# Calculated electron affinity and minimum direct gap for films that contain cadmium

Using r2SCAN+D4 in VASP, we computed the electron affinity and minimum direct gap of 8 films that contain cadmium. The table summarizes these results. The crystal structures were relaxed beforehand with r2SCAN.

```json
[
  {"crystal": "CsCdBr3(10-10)", "crystal structure": "P6_3/mmc", "film": "19.8 Å", "electron affinity (eV)": 2.422, "minimum direct gap (eV)": 3.66},
  {"crystal": "ZnCd2SeS2(100)", "crystal structure": "I-4m2", "film": "4.1 Å", "electron affinity (eV)": 3.529, "minimum direct gap (eV)": 2.37},
  {"crystal": "MgCdS2(11-20)", "crystal structure": "R3m", "film": "8.1 Å", "electron affinity (eV)": 3.635, "minimum direct gap (eV)": 2.90},
  {"crystal": "CdP2(010)", "crystal structure": "Pna2_1", "film": "11.0 Å", "electron affinity (eV)": 3.843, "minimum direct gap (eV)": 1.09},
  {"crystal": "CdTe(10-10)", "crystal structure": "wurtzite", "film": "15.9 Å", "electron affinity (eV)": 3.985, "minimum direct gap (eV)": 1.55},
  {"crystal": "Cd2TeSe(100)", "crystal structure": "P4/nmm", "film": "4.2 Å", "electron affinity (eV)": 3.987, "minimum direct gap (eV)": 0.97},
  {"crystal": "HgCdTe2(110)", "crystal structure": "Pmc2_1", "film": "11.9 Å", "electron affinity (eV)": 4.221, "minimum direct gap (eV)": 1.09},
  {"crystal": "CdSe(10-10)", "crystal structure": "wurtzite", "film": "7.5 Å", "electron affinity (eV)": 4.233, "minimum direct gap (eV)": 1.73}
]
```

Among these crystals, the minimum direct gap is largest for CsCdBr3(10-10) (3.66 eV). It is smallest for Cd2TeSe(100) (0.97 eV). We observe an inverse trend between the electron affinity and the minimum direct gap. Exceptions may occur. CdSe(10-10) and CdP2(010) run against this trend. CdSe(10-10) has the larger electron affinity (4.233 eV against 3.843 eV). Yet its minimum direct gap is larger (1.73 eV against 1.09 eV). The mean minimum direct gap is 1.20 eV over the 3 crystals that contain tellurium. It is 2.35 eV over the remaining crystals.